Calculated density, band gap and mean nearest-neighbour distance of crystals of space group P3m1 that contain sulfur

Calculations with r2SCAN+rVV10 in VASP 6.6.1 gave the density, band gap and mean nearest-neighbour distance of 8 crystals of space group P3m1 that contain sulfur, which are collected in this table.

```
crystal      density (g/cm³)  band gap (eV)  mean nearest-neighbour distance (Å)
GeS                    3.688           0.67                               2.4127
Ga4TeSe2S              4.913           1.03                               2.4532
Al4TeSe2S              3.447           1.04                               2.4700
W4Se5S3                8.595           0.80                               2.4832
WSnS4                  5.773           0.00                               2.4876
Pt3Te2Se2S2            9.080           0.00                               2.5290
W4Te3Se3S2             9.015           0.00                               2.5624
In4TeSe2S              5.317           0.73                               2.6684
```

In most cases, a larger band gap went with a lower density. The tendency did not hold for W4Se5S3 and GeS. W4Se5S3 had a band gap of 0.80 eV and a density of 8.595 g/cm³, while GeS had 0.67 eV and 3.688 g/cm³, so the larger band gap came with the higher density. Of the crystals in the table, 3 contain tungsten. Their band gap averaged 0.27 eV, whereas the others averaged 0.69 eV.